## Computed elastic constant C44, Young's modulus and transverse speed of sound of crystals of space group P3m1

The table lists the elastic constant C44, Young's modulus and transverse speed of sound of 12 crystals of space group P3m1. All values were calculated with PET-MAD-S 1.6 in UPET.

| crystal | C44 (GPa) | Young's modulus (GPa) | transverse speed of sound (km/s) |
|---|---|---|---|
| Ti3Al2RuN2 | 120.21 | 253.6 | 4.495 |
| AlGa2Sb3 | 24.00 | 69.3 | 2.330 |
| Ta3NbC2 | 80.74 | 279.2 | 2.851 |
| ZnBeS2 | 38.82 | 115.1 | 3.661 |
| Cd5HgTe3S3 | 8.10 | 33.2 | 1.455 |
| BeCdTeSe | 20.21 | 63.4 | 2.147 |
| Zn3Cd3Se2S4 | 17.71 | 56.4 | 2.100 |
| Ga4Sb2AsP | 29.97 | 88.7 | 2.620 |
| NbVN2 | 26.32 | 108.0 | 2.507 |
| TaWSiC | 188.43 | 356.3 | 3.335 |
| Al2InBSb4 | 24.68 | 73.2 | 2.407 |
| MgCdHgS3 | 14.10 | 42.9 | 1.793 |

Among these crystals, the Young's modulus of TaWSiC is highest, at 356.3 GPa. The Young's modulus of Cd5HgTe3S3 is lowest, at 33.2 GPa. In most cases, the elastic constant C44 is higher where the Young's modulus is higher. This is a tendency, not a rule.

One exception is Ta3NbC2. It has a higher Young's modulus than Ti3Al2RuN2 (279.2 GPa against 253.6 GPa), but its elastic constant C44 is lower (80.74 GPa against 120.21 GPa). For the 4 crystals that contain cadmium, the Young's modulus averages 49.0 GPa. For the remaining crystals it averages 167.9 GPa.